Maximum shift of a host atom and outward shift of the neighbours of point defects in crystals that contain nickel

For 14 point defects in crystals that contain nickel, we calculated the maximum shift of a host atom and outward shift of the neighbours with EAM, using LAMMPS. The results are collected in the table below.

```json
[
  {"crystal": "AlNi", "crystal structure": "CsCl type", "defect": "Ni vacancy, cell of 31 atoms", "max. shift of a host atom (Å)": 0.057, "mean outward shift of neighbours (Å)": -0.057},
  {"crystal": "Al4Ni", "crystal structure": "R-3m", "defect": "Al vacancy (3-fold site), cell of 34 atoms", "max. shift of a host atom (Å)": 0.059, "mean outward shift of neighbours (Å)": -0.054},
  {"crystal": "FeNi6Pt", "crystal structure": "Fm-3m", "defect": "Pt vacancy, cell of 31 atoms", "max. shift of a host atom (Å)": 0.050, "mean outward shift of neighbours (Å)": -0.050},
  {"crystal": "ZrNi2", "crystal structure": "cubic Laves", "defect": "Ni-on-Zr antisite, cell of 24 atoms", "max. shift of a host atom (Å)": 0.119, "mean outward shift of neighbours (Å)": -0.036},
  {"crystal": "TaCo3Ni3Mo", "crystal structure": "Amm2", "defect": "Co-on-Mo antisite, cell of 32 atoms", "max. shift of a host atom (Å)": 0.091, "mean outward shift of neighbours (Å)": -0.035},
  {"crystal": "Fe3CoNi8", "crystal structure": "Cmmm", "defect": "Ni vacancy (site 2 of 3), cell of 23 atoms", "max. shift of a host atom (Å)": 0.046, "mean outward shift of neighbours (Å)": -0.029},
  {"crystal": "Al5Ni3", "crystal structure": "C2/m", "defect": "Al vacancy (next to 6 Al and 6 Ni), cell of 31 atoms", "max. shift of a host atom (Å)": 0.164, "mean outward shift of neighbours (Å)": -0.024},
  {"crystal": "FeNi3", "crystal structure": "I4/mmm", "defect": "Ni vacancy (site 2 of 2), cell of 31 atoms", "max. shift of a host atom (Å)": 0.048, "mean outward shift of neighbours (Å)": -0.019},
  {"crystal": "FeNi", "crystal structure": "R-3m", "defect": "Fe-on-Ni antisite, cell of 32 atoms", "max. shift of a host atom (Å)": 0.016, "mean outward shift of neighbours (Å)": 0.000},
  {"crystal": "TaNi5", "crystal structure": "F-43m", "defect": "Ni vacancy (16-fold site), cell of 23 atoms", "max. shift of a host atom (Å)": 0.035, "mean outward shift of neighbours (Å)": 0.010},
  {"crystal": "CoNiPt", "crystal structure": "I4mm", "defect": "Pt-on-Co antisite, cell of 27 atoms", "max. shift of a host atom (Å)": 0.043, "mean outward shift of neighbours (Å)": 0.027},
  {"crystal": "Fe2Ni3Pt3", "crystal structure": "Pmm2", "defect": "Pt-on-Fe antisite (site 2 of 2), cell of 32 atoms", "max. shift of a host atom (Å)": 0.055, "mean outward shift of neighbours (Å)": 0.036},
  {"crystal": "Al3Ni2", "crystal structure": "P-3m1", "defect": "Ni-on-Al antisite (6-fold site), cell of 30 atoms", "max. shift of a host atom (Å)": 0.184, "mean outward shift of neighbours (Å)": 0.067},
  {"crystal": "ZrNi3", "crystal structure": "P6_3/mmc", "defect": "Zr-on-Ni antisite, cell of 24 atoms", "max. shift of a host atom (Å)": 0.170, "mean outward shift of neighbours (Å)": 0.069}
]
```

The largest outward shift of the neighbours belongs to the Zr-on-Ni antisite in ZrNi3, at 0.069 Å. The smallest belongs to the Ni vacancy in AlNi, at −0.057 Å. The outward shift of the neighbours does not follow the maximum shift of a host atom in any clear way in this set.